## Table of mean nearest-neighbour distance and surface energy for films with (11-20) faces

Listed are 11 films with (11-20) faces and their mean nearest-neighbour distance and surface energy. The calculations used PET-OMat-S and were carried out in UPET.

```
crystal         crystal structure   film  mean nearest-neighbour distance (Å)  surface energy (J/m²)
VN(11-20)                 WC type  6.8 Å                                1.986                    3.1
FeNi(11-20)                  R-3m  8.7 Å                                2.431                    2.3
CoNiSi4(11-20)               R-3m  5.7 Å                                2.310                    1.5
WMoN2(11-20)                 P3m1  7.2 Å                                1.984                    1.3
NbVN2(11-20)                 P3m1  4.7 Å                                1.918                    1.2
CoTe(11-20)             NiAs type  5.9 Å                                2.494                    0.6
Li(11-20)                    R-3m  6.1 Å                                2.942                    0.5
CdSnP2(11-20)                P3m1  8.3 Å                                2.506                    0.4
Ag2BrCl(11-20)               R-3m  8.1 Å                                2.644                    0.2
BaNa9(11-20)                P-6m2  3.9 Å                                3.472                    0.2
Pb2TeSe(11-20)               R-3m  4.5 Å                                2.916                    0.2
```

Where the surface energy is higher, the mean nearest-neighbour distance is mostly smaller. FeNi(11-20) and NbVN2(11-20) go against this. Although FeNi(11-20) has the higher surface energy of the two (2.3 J/m² and 1.2 J/m²), its mean nearest-neighbour distance of 2.431 Å is larger than the 1.918 Å of NbVN2(11-20). Splitting the table helps here. The 3 crystals that contain nitrogen have a mean surface energy of 1.9 J/m², the others one of 0.7 J/m².